## Calculated band gaps of crystals of space group R3

The table below lists the band gaps of 13 crystals of space group R3, as calculated with AM05 in SIESTA. Before the present calculations, PBEsol had been used to relax the crystal structures. It should be stated that the mean atomic mass follows from the formula alone and is not a calculated quantity.

| crystal | band gap (eV) | mean atomic mass (u) |
|---|---|---|
| Zr3Si3N8 | 2.379 | 33.57 |
| MgTiSb2S6 | 0.699 | 50.81 |
| ScAlGaInO6 | 3.071 | 35.25 |
| InAgAu4 | 0.000 | 168.43 |
| MgTiAs2S6 | 0.966 | 41.44 |
| Ti2FeRuO6 | 0.537 | 34.86 |
| MgTiIn2S6 | 0.926 | 49.42 |
| Si3Pb3N8 | 0.257 | 58.42 |
| Al4Ni3Pt | 0.000 | 59.89 |
| Hf3Si3N8 | 2.692 | 52.27 |
| MgTiBi2S6 | 0.791 | 68.25 |
| ZnCdSi2O6 | 3.049 | 33.00 |
| AlGa2InO6 | 2.599 | 37.72 |

Crystals with a larger band gap tend to have a lower mean atomic mass, although the relation is not strict. Hf3Si3N8 and Ti2FeRuO6 form an exception: the larger band gap belongs to Hf3Si3N8 (2.692 eV, compared with 0.537 eV), whereas its mean atomic mass (52.27 u) is higher than that of Ti2FeRuO6 (34.86 u). Along MgTiAs2S6 0.966 eV, MgTiSb2S6 0.699 eV, MgTiBi2S6 0.791 eV, where a single element descends its group, the band gap rises at some steps and falls at others.